### Computed transverse speed of sound and maximum atomic spin moment, crystals of space group C2/m

The table lists transverse speed of sound and maximum atomic spin moment for 10 crystals of space group C2/m, calculated with PBE in the unnamed code.

```
crystal	transverse speed of sound (km/s)	max. spin moment of an atom (μB)
Na2MnFeF6	2.311	4.20
Na2FeCoF6	2.418	3.48
K2MgFeF6	2.890	3.39
K2MgMnF6	2.901	4.19
V2Mn2O7	2.990	3.83
Sr2HfRuO6	2.997	1.09
NaMnO2	3.701	3.06
Li2TiCoO4	3.823	2.47
Nb3Cr2N5	4.115	2.17
TiNbV2O8	4.540	1.09
```

Crystals with a larger maximum atomic spin moment mostly have a lower transverse speed of sound. The comparison between K2MgMnF6 and Na2FeCoF6 breaks the pattern. The maximum atomic spin moment is 4.19 μB for K2MgMnF6 and 3.48 μB for Na2FeCoF6, but the transverse speed of sound of K2MgMnF6, 2.901 km/s, is higher than the 2.418 km/s found for Na2FeCoF6. Of all entries, TiNbV2O8 has the highest transverse speed of sound at 4.540 km/s, while Na2MnFeF6 has the lowest at 2.311 km/s.